## Computed minimum direct gap, density and mean nearest-neighbour distance for a set of crystals that contain antimony

Using Quantum ESPRESSO 7.5 with PBEsol, I calculated the minimum direct gap, density and mean nearest-neighbour distance of 13 crystals that contain antimony, and these are the values.

```
crystal,structure,minimum direct gap (eV),density (g/cm³),mean nearest-neighbour distance (Å)
Al3GaSbAs3,R3m,0.2,4.24,2.4774
Li2AgSb,F-43m,0.2,5.77,2.8342
AlIn2SbP2,Imm2,0.3,4.61,2.5265
Ca6SbPN2,P4/mmm,0.5,3.30,2.5511
CsZnSb,P-6m2,0.6,5.09,3.0539
Al2InSbAs2,Imm2,0.6,4.62,2.5223
Mg2SiSnSb4,I-4,0.7,4.41,2.6679
ScAl2InSb4,Pmm2,0.8,4.57,2.7106
B4SbAs2P,P-42m,0.9,5.10,2.0477
Sb3AsSe3,R3m,1.2,5.54,2.4762
Cs2AgSbF6,Fm-3m,3.0,5.19,2.4275
Li2NbSbO6,R-3,3.3,5.12,1.9692
RbSbF6,R-3,5.0,3.98,2.0466
```

The largest mean nearest-neighbour distance I found is that of CsZnSb (3.0539 Å). The smallest mean nearest-neighbour distance is that of Li2NbSbO6 (1.9692 Å). Broadly, the mean nearest-neighbour distance falls as the minimum direct gap rises across the table, though not in every case. One exception is ScAl2InSb4: its minimum direct gap is larger than that of Al3GaSbAs3 (0.8 eV against 0.2 eV), yet its mean nearest-neighbour distance is larger (2.7106 Å against 2.4774 Å).